# Minimum optical phonon frequency, maximum zone-centre phonon frequency without LO shift and volume per atom in crystals that contain hafnium

Calculated with WC in SIESTA: minimum optical phonon frequency, maximum zone-centre phonon frequency without LO shift and volume per atom of 6 crystals that contain hafnium. No calculation went into the mean atomic mass. It is taken from the formula.

```
crystal                min. optical phonon at Γ (cm⁻¹)  max. phonon at Γ, no LO shift (cm⁻¹)  volume per atom (Å³)  mean atomic mass (u)
HfAu2 (I4/mmm)                                     107                                   153                18.010                190.81
HfCoBi (half-Heusler)                              152                                   219                19.109                148.80
Zr2HfTiSe8 (P-42m)                                 −57                                   261                22.839                 86.71
HfO2 (P4_2/mnm)                                     95                                   803                12.413                 70.16
HfSnO4 (Cmmm)                                      100                                   757                12.518                 60.20
Sr2HfSnO6 (I4/m)                                   −71                                   793                13.452                 56.84
```

Crystals with a larger volume per atom mostly have a lower maximum zone-centre phonon frequency without LO shift. Against the trend, Zr2HfTiSe8 has a larger volume per atom than HfAu2, 22.839 Å³ against 18.010 Å³, and a maximum zone-centre phonon frequency without LO shift that is higher, 261 cm⁻¹ against 153 cm⁻¹.

Of the crystals listed, 3 contain oxygen. For them the volume per atom averages 12.794 Å³. The remaining crystals average 19.986 Å³. Zr2HfTiSe8 has the largest volume per atom in the table, 22.839 Å³. HfO2 has the smallest, 12.413 Å³. Imaginary frequencies appear in the table as negative values. Where one occurs, the structure is not stable as given.